A computational survey of elastic constant C12, elastic constant C44 and Poisson's ratio in crystals that contain platinum

Calculated values of the elastic constant C12, elastic constant C44 and Poisson's ratio are presented for 17 crystals that contain platinum. The calculations were carried out with UPET 0.3.1 at the PET-MAD-S 1.6 level.

| crystal | structure | C12 (GPa) | C44 (GPa) | Poisson's ratio |
|---|---|---|---|---|
| Ti4PdPt3Ge4 | P-43m | 114.15 | 78.08 | 0.31 |
| SrCaPt10 | P6/mmm | 103.24 | 74.23 | 0.30 |
| SrPt2 | cubic Laves | 84.61 | 72.13 | 0.27 |
| CdPt3 | Cu3Au type | 157.91 | 68.60 | 0.37 |
| Ga2Pt6Ge | P-6 | 187.02 | 57.12 | 0.44 |
| LaPt2 | cubic Laves | 111.16 | 52.38 | 0.36 |
| CdPdPtSb | P3m1 | 110.08 | 51.58 | 0.39 |
| InPt6P | P4/mmm | 188.38 | 50.55 | 0.41 |
| BaPt2 | cubic Laves | 91.59 | 49.61 | 0.34 |
| InPt6As | P4/mmm | 182.17 | 44.99 | 0.41 |
| AlCuPt2 | I-4m2 | 184.57 | 41.94 | 0.38 |
| La3Pt3Sb4 | I-43d | 49.67 | 32.75 | 0.30 |
| LaPtSb | P-6m2 | 114.11 | 32.28 | 0.35 |
| Ti3PtS8 | R-3m | 27.91 | 20.64 | 0.25 |
| Sr2CdPt | R3m | 47.64 | 13.91 | 0.35 |
| Zn2Pt | antifluorite | 104.97 | 11.04 | 0.45 |
| Cs2PtCl6 | Fm-3m | 8.01 | 8.53 | 0.25 |

A higher elastic constant C12 is, for the most part, accompanied by a higher Poisson's ratio. Comparing CdPt3 with Zn2Pt illustrates a departure from the trend. With an elastic constant C12 of 157.91 GPa against 104.97 GPa, CdPt3 might be expected to follow the pattern, yet its Poisson's ratio of 0.37 is lower than the 0.45 found for Zn2Pt. For SrCaPt10 and Zn2Pt, the elastic constant C12 differs only slightly (103.24 GPa versus 104.97 GPa), while the Poisson's ratio differs clearly (0.30 versus 0.45).